### Results for band gap and effective electron mass of crystals that contain silicon

The following table gives the calculated band gap and effective electron mass of 10 crystals that contain silicon. The calculations were carried out with TPSS in VASP. The mean atomic mass is included for comparison. It is obtained from the formula rather than from the calculations.

| crystal | structure | band gap (eV) | electron mass (mₑ) | mean atomic mass (u) |
|---|---|---|---|---|
| SiCO4 | Imm2 | 5.8 | 0.686 | 17 |
| SiO2 | P6_222 | 5.9 | 0.523 | 20 |
| MgSiO3 | R3c | 5.5 | 0.403 | 20 |
| TiSiO4 | Cmmm | 1.1 | 0.842 | 23 |
| Zr3Si3N8 | R3 | 2.5 | 1.044 | 34 |
| HfSi4GeN8 | R3m | 1.6 | 0.327 | 34 |
| SnSiO4 | P2_1/c | 2.2 | 0.281 | 35 |
| Y2SiGeO7 | Cm | 4.7 | 0.481 | 36 |
| SiSn3C4 | P-43m | 1.5 | 2.706 | 54 |
| CaSiAs2 | I-42d | 0.9 | 0.453 | 55 |

Among the crystals listed, SiSn3C4 has the largest effective electron mass, at 2.706 mₑ, whereas the smallest effective electron mass, 0.281 mₑ, belongs to SnSiO4. Within this set of crystals, the effective electron mass shows no evident dependence on the mean atomic mass. Although SiSn3C4 and CaSiAs2 hardly differ in the mean atomic mass, at 54 u and 55 u, a clear difference is seen in the effective electron mass, at 2.706 mₑ and 0.453 mₑ.